This update covers 9 films that contain gold, with the density of states near the Fermi level and work function of each calculated with PBE+D3(BJ) in CP2K. For the geometry, we relied on structures relaxed earlier with PBEsol.

```
crystal,crystal structure,film,DOS within 0.2 eV of the Fermi level (states/eV per atom),work function (eV)
In4Au(001),Ccce,9.6 Å,0.369,3.85
CuAuSn2(010),Imm2,15.7 Å,0.488,4.49
In2AuSb2(001),P2/c,5.7 Å,0.444,3.99
CuAu5Sn6(10-10),P-3m1,3.7 Å,0.604,4.38
LiGaAu(110),half-Heusler,10.6 Å,0.442,3.48
Cu2AgAuSn2(100),I4mm,8.2 Å,0.372,4.39
Mg2CdAu(110),Heusler,4.7 Å,0.344,3.92
MgAu(110),CsCl type,18.4 Å,0.313,4.13
AgAu(010),Pmmn,10.1 Å,0.274,4.61
```

Knowing the density of states near the Fermi level of a crystal in this table tells us little about its work function.